This table gives calculated density, formation energy and volume per atom for 7 crystals that contain selenium. The method is PBE, and the calculations were done in GPAW. The mean atomic mass is not a calculated result. It follows from the chemical formula. PBE usually gives volumes slightly larger than measured, and so densities slightly too low.

```
crystal     structure  density (g/cm³)  mean atomic mass (u)  formation energy (eV/atom)  volume per atom (Å³)
ZnSe2            Pa-3            5.782                  74.4                       −0.33                  21.4
AlMo4Se8        F-43m            6.390                  80.2                       −0.64                  20.8
Sn4SeS3         Pm-3m            5.281                  81.2                       −0.40                  25.5
ZrHfTi2Se8       Cmm2            5.532                  83.1                       −1.08                  24.9
VBiSe4             Cm            6.086                  96.0                       −0.31                  26.2
InAuSe         P4/mmm            7.479                 130.3                        0.10                  28.9
Hg4Te3Se        P-43m            7.452                 158.0                       −0.21                  35.2
```

In most pairs of crystals, the one with the higher formation energy also has the higher density. Not every crystal fits. ZnSe2 has the higher formation energy (−0.33 eV/atom, against −0.64 eV/atom for AlMo4Se8) but the lower density (5.782 g/cm³, against 6.390 g/cm³). The density ranges from 5.281 g/cm³ for Sn4SeS3 to 7.479 g/cm³ for InAuSe.